## Comparison of films with (001) faces by mean nearest-neighbour distance and surface energy

All values below come from PET-OMat-S calculations in UPET 0.3.1 and give the mean nearest-neighbour distance and surface energy of 11 films with (001) faces.

```
crystal	crystal structure	film	mean nearest-neighbour distance (Å)	surface energy (J/m²)
PbSeO3(001)	P2_1/m	12.8 Å	1.891	0.1
CdSb4(001)	P2_1/c	13.6 Å	2.866	0.3
Al2CuAg2(001)	C2/m	4.6 Å	2.689	1.0
VC(001)	rock salt	6.2 Å	2.026	1.1
VO2(001)	P4_2/mnm	7.0 Å	1.853	1.5
RuO2(001)	rutile	6.2 Å	1.877	1.7
Fe(001)	fcc	3.5 Å	2.445	2.4
Co3Ir2(001)	Immm	12.9 Å	2.469	2.6
TiB(001)	Pnma	6.9 Å	2.004	2.9
Ta2VC3(001)	Immm	18.6 Å	2.158	2.9
Fe4B3(001)	C2/c	3.7 Å	1.923	3.4
```

Knowing the surface energy of a crystal here says little about its mean nearest-neighbour distance. Of all entries, PbSeO3(001) shows the lowest surface energy, 0.1 J/m², and Fe4B3(001) the highest surface energy, 3.4 J/m². Averaged over the 3 crystals that contain oxygen, the surface energy is 1.1 J/m². The others average 2.1 J/m².